**Table of maximum atomic spin moment and maximum gap near the Fermi level for point defects in crystals that contain nitrogen**

Calculated quantities: maximum atomic spin moment and maximum gap near the Fermi level. Set: 10 point defects in crystals that contain nitrogen. Method: r2SCAN. Program: VASP. Atomic positions and cell parameters were taken from a preceding PBE relaxation.

```
crystal    crystal structure                                               defect  max. spin moment of an atom (μB)  max. gap near the Fermi level (eV)
AlN                 wurtzite                           Sn-doped, cell of 36 atoms                             0.177                                3.11
Ge3N4                  Fd-3m                           Al-doped, cell of 28 atoms                             0.082                                2.28
Si2GeN4                I-42d                         Si vacancy, cell of 27 atoms                             0.539                                2.19
Si3N4                   P31c                           Bi-doped, cell of 28 atoms                             0.253                                2.09
ScAlInN3                P3m1  N vacancy (next to 3 In and 3 Sc), cell of 23 atoms                             0.156                                1.39
Si4GeSnN8                 Pm           Si vacancy (site 1 of 4), cell of 27 atoms                             0.632                                1.25
MgSiN2                   R3m                            O-doped, cell of 28 atoms                             0.210                                0.72
SrLiN               P4_2/mmc                    Sr interstitial, cell of 25 atoms                             0.000                                0.69
Si5GeN8                 R-3m           Si vacancy (6-fold site), cell of 27 atoms                             0.485                                0.53
SiGe5N8                  I-4                           Bi-doped, cell of 28 atoms                             0.141                                0.39
```

The largest value of maximum gap near the Fermi level is found for Sn-doped AlN, the smallest for Bi-doped SiGe5N8. The two values are 3.11 eV and 0.39 eV. No clear relation between maximum atomic spin moment and maximum gap near the Fermi level is seen in this table.